The mean nearest-neighbour distance and band gap shown below for 11 sheets that contain sulfur were calculated with LAK, with every run done in VASP.

| crystal | mean nearest-neighbour distance (Å) | band gap (eV) |
|---|---|---|
| AlGa2In3Se3S3 | 2.507 | 2.293 |
| PtS2 | 2.405 | 2.171 |
| GeS2 | 2.247 | 2.122 |
| Pt2SnTeSe3S2 | 2.508 | 1.821 |
| Sn2SeS3 | 2.607 | 1.742 |
| Sc2Ge2S5 | 2.633 | 1.574 |
| HfSeS | 2.602 | 1.529 |
| Zr2SeS3 | 2.604 | 1.468 |
| Pt2SnTe4S2 | 2.580 | 1.371 |
| Sc2Pb2S5 | 2.744 | 1.283 |
| BiSbTe2S | 2.981 | 1.045 |

Where the band gap is larger, the mean nearest-neighbour distance is usually smaller. Compare Sn2SeS3 and Pt2SnTe4S2. The band gap of Sn2SeS3 (1.742 eV) is larger than that of Pt2SnTe4S2 (1.371 eV), but the mean nearest-neighbour distance of Sn2SeS3 (2.607 Å) is larger than that of Pt2SnTe4S2 (2.580 Å). At the two ends of the band gap range stand AlGa2In3Se3S3, at the top with 2.293 eV, and BiSbTe2S, at the bottom with 1.045 eV.